For 11 films with (110) faces, the minimum direct gap and electron affinity listed here were calculated with LDA, using SIESTA 5.4.2. Before these calculations, the structures were relaxed with another method, PBEsol.

| crystal | crystal structure | film | minimum direct gap (eV) | electron affinity (eV) |
|---|---|---|---|---|
| AlN(110) | rock salt | 5.7 Å | 0.87 | 4.0 |
| AgI(110) | rock salt | 6.3 Å | 0.41 | 4.8 |
| GeSnTe2(110) | P4/mmm | 6.1 Å | 0.47 | 3.8 |
| GaSb(110) | zinc blende | 4.3 Å | 1.36 | 3.9 |
| HfTiSe4(110) | I4_1/amd | 9.3 Å | 0.72 | 5.4 |
| InSb(110) | zinc blende | 11.5 Å | 0.61 | 4.0 |
| CsKSiF6(110) | F-43m | 9.1 Å | 6.83 | 1.3 |
| NaSi2N3(110) | Cmc2_1 | 14.3 Å | 3.53 | 1.2 |
| ZrHfO4(110) | I4_1/a | 7.1 Å | 3.50 | 2.6 |
| InP(110) | zinc blende | 4.2 Å | 2.03 | 3.7 |
| TaNO(110) | C2/m | 7.4 Å | 2.37 | 4.3 |

A larger minimum direct gap is, for the most part, accompanied by a smaller electron affinity. For TaNO(110), the minimum direct gap of 2.37 eV exceeds the 0.47 eV of GeSnTe2(110), yet its electron affinity is larger, 4.3 eV against 3.8 eV, contrary to the trend. At the top of the range in electron affinity stands HfTiSe4(110) with 5.4 eV, while NaSi2N3(110), with 1.2 eV, sits at the bottom.